Computed band gaps of selected crystals that contain magnesium

For 11 crystals that contain magnesium, the band gaps were calculated with HSE06 using VASP. The results are given in the table. The calculations used crystal structures that had been relaxed with r2SCAN. Values of the mean atomic mass were obtained from the formula, not from the calculations.

```json
[
  {"crystal": "Mg4HfTiSe8", "structure": "P222_1", "band gap (eV)": 1.57, "mean atomic mass (u)": 68.2},
  {"crystal": "CaMg2N2", "structure": "P-3m1", "band gap (eV)": 3.28, "mean atomic mass (u)": 23.3},
  {"crystal": "MgO", "structure": "zinc blende", "band gap (eV)": 5.26, "mean atomic mass (u)": 20.2},
  {"crystal": "Mg2Zn2CdS5", "structure": "I-4m2", "band gap (eV)": 3.25, "mean atomic mass (u)": 45.2},
  {"crystal": "Mg2AgSb", "structure": "Heusler", "band gap (eV)": 0.00, "mean atomic mass (u)": 69.6},
  {"crystal": "Mg2ZnHgS4", "structure": "I-42m", "band gap (eV)": 2.81, "mean atomic mass (u)": 55.4},
  {"crystal": "Mg3Zn3Te5S", "structure": "P3m1", "band gap (eV)": 2.18, "mean atomic mass (u)": 78.3},
  {"crystal": "Mg3Sb2", "structure": "Pn-3m", "band gap (eV)": 0.93, "mean atomic mass (u)": 63.3},
  {"crystal": "MgZnGa2In2O8", "structure": "Pm", "band gap (eV)": 3.30, "mean atomic mass (u)": 41.9},
  {"crystal": "MgPbSeS", "structure": "Pmm2", "band gap (eV)": 1.26, "mean atomic mass (u)": 85.6},
  {"crystal": "MgHg3O4", "structure": "Pmmm", "band gap (eV)": 0.00, "mean atomic mass (u)": 86.3}
]
```

- A higher mean atomic mass is mostly accompanied by a smaller band gap in this table.
- An exception is Mg3Zn3Te5S: its mean atomic mass is higher than that of Mg3Sb2 (78.3 u against 63.3 u), yet its band gap is larger (2.18 eV against 0.93 eV).
- The same deviation occurs for MgPbSeS relative to Mg2AgSb. The higher mean atomic mass belongs to MgPbSeS (85.6 u vs. 69.6 u), but its band gap is larger (1.26 eV vs. 0.00 eV).